## Crystals of space group P6_3mc that contain carbon: density and lattice parameter a

This table covers 9 crystals of space group P6_3mc that contain carbon. Its columns hold the density and lattice parameter a, which we obtain from PET-OMAD-S calculations in UPET. We obtain the mean atomic mass from the formula alone, not from the calculations.

| crystal | mean atomic mass (u) | density (g/cm³) | a (Å) |
|---|---|---|---|
| VSiC2 | 25.76 | 3.94 | 3.112 |
| GeSiC2 | 31.18 | 4.66 | 3.153 |
| NbSiC2 | 36.25 | 4.93 | 3.206 |
| Ti2AlMoC2 | 40.45 | 5.53 | 3.022 |
| SiSnC2 | 42.70 | 5.43 | 3.320 |
| Ge3C | 57.48 | 5.65 | 3.577 |
| TaSiC2 | 58.26 | 7.92 | 3.217 |
| SiPbC2 | 64.83 | 7.69 | 3.380 |
| GeSn3C2 | 75.46 | 6.45 | 3.724 |

GeSn3C2 has the largest lattice parameter a in the table, 3.724 Å, and Ti2AlMoC2 has the smallest lattice parameter a, 3.022 Å. The mean atomic mass and the lattice parameter a mostly go up together in this table. Compare Ti2AlMoC2 and GeSiC2. The mean atomic mass of Ti2AlMoC2 is higher, 40.45 u against 31.18 u, but its lattice parameter a is smaller: 3.022 Å against 3.153 Å. The mean lattice parameter a comes to 3.485 Å for the 3 crystals that contain germanium, against 3.209 Å for the rest. The series VSiC2 3.112 Å, NbSiC2 3.206 Å, TaSiC2 3.217 Å changes one element down a group, and the lattice parameter a grows with each step.